For 11 crystals of space group P4mm that contain selenium I give here the formation energy and lattice parameter a. The values come from my own calculations with r2SCAN+rVV10, run in VASP.

| crystal | formation energy (eV/atom) | a (Å) |
|---|---|---|
| Cd4TeSeS2 | −0.584 | 3.9460 |
| GePbSe2 | −0.229 | 5.0554 |
| CdPbSe2 | −0.415 | 5.2782 |
| Na2Cu2TeSe | −0.638 | 4.1864 |
| LiNbSe3 | −0.729 | 4.9401 |
| MgSn5Se6 | −0.433 | 5.1237 |
| GeSnSe2 | −0.133 | 4.9669 |
| ZnGeSe2 | −0.081 | 4.9164 |
| CdSnSe2 | −0.292 | 5.2226 |
| Cu2Ag2TeSe | −0.053 | 4.2343 |
| Pb4TeSe3 | −0.624 | 4.4051 |

The formation energy does not follow the lattice parameter a in any clear way here. The lattice parameter a hardly differs between LiNbSe3 (4.9401 Å) and ZnGeSe2 (4.9164 Å), yet the formation energy does: −0.729 eV/atom against −0.081 eV/atom.